# Results for point defects in crystals that contain tantalum: defect formation energy and density of states near the Fermi level

The table below lists the defect formation energy and density of states near the Fermi level of 15 point defects in crystals that contain tantalum, all of which I calculated with PBEsol in VASP.

```
crystal       crystal structure                                                      defect  defect formation energy (eV)  DOS within 0.4 eV of the Fermi level (states/eV per atom)
ZrTaC2                     R-3m                                Ta vacancy, cell of 27 atoms                         6.886                                                       0.26
Ta2WMoP4                     Cm           Mo-on-Ta antisite (site 1 of 2), cell of 24 atoms                         0.557                                                       0.43
HfTaN2                    P-6m2                                 N vacancy, cell of 35 atoms                         3.341                                                       0.35
YScTa2Ga4As4               C222                                Ta vacancy, cell of 23 atoms                         1.906                                                       0.48
HfTa4C5                    C2/m                            O interstitial, cell of 31 atoms                         1.803                                                       0.27
Ti2TaAl5                 P4/mmm                         Al-on-Ta antisite, cell of 32 atoms                        -0.042                                                       0.52
TaNbAl12Mo2                Pmmm                  Al vacancy (site 1 of 6), cell of 31 atoms                         0.469                                                       0.23
Ba2LaTaCu2O8             P4/mmm                  O vacancy (next to 2 Ta), cell of 27 atoms                         5.112                                                       0.15
TaNbAl6                    C2/m  Al vacancy (next to 8 Al, 3 Nb and 1 Ta), cell of 23 atoms                         2.818                                                       0.39
TiTa2C3                    Immm                   C vacancy (site 2 of 2), cell of 29 atoms                         0.545                                                       0.30
TiTa3C4                    Cmmm                                Ti vacancy, cell of 31 atoms                         5.639                                                       0.26
TaC                      P6_3mc                            C interstitial, cell of 37 atoms                         1.581                                                       0.38
TiTaC2                     R-3m                         Ta-on-Ti antisite, cell of 28 atoms                         0.553                                                       0.29
TaCoW2                    F-43m          W vacancy (next to 4 Co and 4 W), cell of 31 atoms                         2.578                                                       0.80
TaCo2Ir                  P4/mmm                         Co-on-Ta antisite, cell of 32 atoms                         2.677                                                       1.02
```

I also checked whether the defect formation energy depends on the density of states near the Fermi level, but the values in the table show no clear link. At the top of the range for density of states near the Fermi level is the Co-on-Ta antisite in TaCo2Ir with 1.02 states/eV per atom, and at the bottom is the O vacancy in Ba2LaTaCu2O8 with 0.15 states/eV per atom. For the defects, which are neutral, the energies are calculated with the pure elements as the source and sink of atoms.